## Table of change in volume per atom, maximum gap near the Fermi level and distance to the site's neighbours for point defects in crystals that contain oxygen

We calculated the change in volume per atom, maximum gap near the Fermi level and distance to the site's neighbours of 10 point defects in crystals that contain oxygen with r2SCAN, using VASP 6.6.1. The results are listed below.

```json
[
  {"crystal": "PbTiO3", "crystal structure": "P4mm", "defect": "25% In", "change in volume (%)": 0.891, "max. gap near the Fermi level (eV)": 0.783, "mean distance to neighbours (Å)": 2.59},
  {"crystal": "ZnO", "crystal structure": "zinc blende", "defect": "Pb-doped, cell of 32 atoms", "change in volume (%)": 3.680, "max. gap near the Fermi level (eV)": 1.561, "mean distance to neighbours (Å)": 2.32},
  {"crystal": "HfO2", "crystal structure": "P2_1/c", "defect": "12.5% N", "change in volume (%)": 2.132, "max. gap near the Fermi level (eV)": 2.635, "mean distance to neighbours (Å)": 2.25},
  {"crystal": "MgZnO2", "crystal structure": "P3m1", "defect": "Sn-doped, cell of 36 atoms", "change in volume (%)": 2.932, "max. gap near the Fermi level (eV)": 1.477, "mean distance to neighbours (Å)": 2.24},
  {"crystal": "ZrTiPb2O6", "crystal structure": "I4mm", "defect": "8.33% F", "change in volume (%)": 1.978, "max. gap near the Fermi level (eV)": 2.655, "mean distance to neighbours (Å)": 2.22},
  {"crystal": "LiNbO2", "crystal structure": "P6_3/mmc", "defect": "12.5% Na", "change in volume (%)": 2.117, "max. gap near the Fermi level (eV)": 1.838, "mean distance to neighbours (Å)": 2.20},
  {"crystal": "MgZn3O4", "crystal structure": "P3m1", "defect": "16.7% Ag", "change in volume (%)": 3.502, "max. gap near the Fermi level (eV)": 0.494, "mean distance to neighbours (Å)": 2.19},
  {"crystal": "WO3", "crystal structure": "P-42_1m", "defect": "Hf-doped, cell of 32 atoms", "change in volume (%)": 2.274, "max. gap near the Fermi level (eV)": 1.908, "mean distance to neighbours (Å)": 2.03},
  {"crystal": "Rh2O3", "crystal structure": "R-3c", "defect": "4.17% N", "change in volume (%)": -0.190, "max. gap near the Fermi level (eV)": 0.742, "mean distance to neighbours (Å)": 1.99},
  {"crystal": "CrPO4", "crystal structure": "Cmcm", "defect": "16.7% Sn", "change in volume (%)": 2.919, "max. gap near the Fermi level (eV)": 1.251, "mean distance to neighbours (Å)": 1.92}
]
```

Sorting the rows by distance to the site's neighbours leaves the maximum gap near the Fermi level without any recognisable pattern. Of all entries, ZrTiPb2O6 with 8.33% F has the largest maximum gap near the Fermi level (2.655 eV) and MgZn3O4 with 16.7% Ag the smallest maximum gap near the Fermi level (0.494 eV).